Computed ionisation energy, band gap and electron affinity of selected sheets that contain selenium

The table below gives the ionisation energy, band gap and electron affinity of 9 sheets that contain selenium, all calculated with rev-vdW-DF2 in VASP.

```
crystal                        form  ionisation energy (eV)  band gap (eV)  electron affinity (eV)
AlSe                       3 layers                   5.152          1.375                    3.78
Ga3In3Se4S2                2 layers                   5.863          1.116                    4.75
Pt2Se3S                single layer                   5.987          1.355                    4.63
Bi2Sb2Te5Se                3 layers                   5.097          0.247                    4.85
WSe2         turned 180°, Se over W                   5.237          1.323                    3.91
ZrHf4Se10                  2 layers                   5.664          0.396                    5.27
Hf3Se5S                    2 layers                   5.779          0.540                    5.24
ZrSe3                  single layer                   5.443          0.333                    5.11
PbSe                       4 layers                   4.626          0.888                    3.74
```

Of the crystals listed, ZrHf4Se10 has the largest electron affinity, at 5.27 eV, and PbSe the smallest, at 3.74 eV. On the whole, the electron affinity is smaller where the band gap is larger. Compared with PbSe, Pt2Se3S has the larger band gap (1.355 eV against 0.888 eV) and yet the larger electron affinity (4.63 eV against 3.74 eV). Close agreement in band gap between AlSe and Pt2Se3S (1.375 eV against 1.355 eV) is not matched in electron affinity, where the values are 3.78 eV and 4.63 eV.